Densities of states near the Fermi level of crystals of three elements

This screening covered 9 crystals of three elements. Their densities of states near the Fermi level were computed with PBE+D3 in Quantum ESPRESSO and are collected in the table. The atomic positions and cell shapes had already been relaxed with PBE+D3(BJ), not with the method used for these calculations. The mean atomic mass column needs no calculation, since it is fixed by the formula of each crystal.

\begin{tabular}{lrrr}
\hline
crystal & structure & DOS within 0.2 eV of the Fermi level (states/eV per atom) & mean atomic mass (u) \\
\hline
ZnSnN2 & P-6m2 & 0.207 & 53.0 \\
B2SbN & Cmm2 & 0.235 & 39.3 \\
AlP3N4 & Pmm2 & 0.261 & 22.0 \\
In2BiF & P4/nmm & 0.272 & 114.4 \\
La2PI2 & P-3m1 & 0.357 & 112.5 \\
ZnGeN2 & P-6m2 & 0.379 & 41.5 \\
ZnSiN2 & P-6m2 & 0.384 & 30.4 \\
ZnCuCl4 & P-4m2 & 0.581 & 45.1 \\
BeCuCl4 & P-4m2 & 0.615 & 35.7 \\
\hline
\end{tabular}

BeCuCl4 has the highest density of states near the Fermi level in the set, at 0.615 states/eV per atom, while the lowest density of states near the Fermi level belongs to ZnSnN2, at 0.207 states/eV per atom. No clear relation between density of states near the Fermi level and mean atomic mass shows up in this table. If we split the table into crystals that contain nitrogen and those that do not, the 5 in the first group have a mean density of states near the Fermi level of 0.293 states/eV per atom and the rest a mean of 0.456 states/eV per atom.